Table of surface energy and mean nearest-neighbour distance for films that contain antimony

Here we look at 9 films that contain antimony. Their surface energy and mean nearest-neighbour distance were calculated in the chgnet package with CHGNet 0.3.0, and the table below shows the results.

```
crystal          crystal structure    film  surface energy (J/m²)  mean nearest-neighbour distance (Å)
In2SbAs(11-20)                 R3m   6.7 Å                    0.1                                 2.67
MnPtSb(110)           half-Heusler  11.0 Å                    0.5                                 2.67
AlSb(11-20)               wurtzite   8.8 Å                    0.3                                 2.64
AlGa2Sb3(100)                 Imm2   6.6 Å                    0.3                                 2.62
NiSb(11-20)              NiAs type   5.9 Å                    0.6                                 2.56
FeSb(10-10)              NiAs type  13.7 Å                    0.5                                 2.54
Al3SbAs2(11-20)               P3m1   8.3 Å                    0.4                                 2.48
NaSbO3(11-20)                  R-3  10.7 Å                    0.8                                 2.06
FeSbO4(110)                 I4_1md   7.1 Å                    0.8                                 1.97
```

For the 3 crystals in the table that contain aluminium, the surface energy averages 0.3 J/m². The other crystals have a mean surface energy of 0.6 J/m². As a rule, though not without exceptions, the crystals whose mean nearest-neighbour distance is larger are those whose surface energy is lower. Not every pair follows the trend. Compare MnPtSb(110) and AlGa2Sb3(100): the mean nearest-neighbour distance is 2.67 Å for MnPtSb(110) and 2.62 Å for AlGa2Sb3(100), while the surface energy is 0.5 J/m² and 0.3 J/m², so here the surface energy is higher for the crystal whose mean nearest-neighbour distance is larger. Compare also NiSb(11-20) with Al3SbAs2(11-20). Although NiSb(11-20) has the larger mean nearest-neighbour distance, 2.56 Å as opposed to 2.48 Å, the surface energy of NiSb(11-20) is higher: 0.6 J/m² against 0.4 J/m² for Al3SbAs2(11-20).